This table collects calculated minimum direct gaps for 9 crystals of space group Pnma, obtained with PBE in VASP 6.6.1. Before these calculations, the structures were relaxed with a different method, PBEsol. The mean atomic mass was not calculated with the method above. It follows from the chemical formula.

```json
[
  {"crystal": "BaI2", "minimum direct gap (eV)": 3.25, "mean atomic mass (u)": 130.4},
  {"crystal": "CsPbBr3", "minimum direct gap (eV)": 2.95, "mean atomic mass (u)": 116.0},
  {"crystal": "CsPbCl3", "minimum direct gap (eV)": 3.49, "mean atomic mass (u)": 89.3},
  {"crystal": "BaF2", "minimum direct gap (eV)": 7.15, "mean atomic mass (u)": 58.4},
  {"crystal": "LaGaO3", "minimum direct gap (eV)": 3.84, "mean atomic mass (u)": 51.3},
  {"crystal": "SrF2", "minimum direct gap (eV)": 7.37, "mean atomic mass (u)": 41.9},
  {"crystal": "ZrO2", "minimum direct gap (eV)": 2.91, "mean atomic mass (u)": 41.1},
  {"crystal": "CaF2", "minimum direct gap (eV)": 7.87, "mean atomic mass (u)": 26.0},
  {"crystal": "LiMgN", "minimum direct gap (eV)": 2.37, "mean atomic mass (u)": 15.1}
]
```

For these crystals, knowing the mean atomic mass says little about the minimum direct gap. The largest minimum direct gap belongs to CaF2, at 7.87 eV, while LiMgN has the smallest, at 2.37 eV. The mean atomic mass is almost equal for SrF2 and ZrO2, at 41.9 u and 41.1 u, while the minimum direct gap differs clearly, at 7.37 eV and 2.91 eV.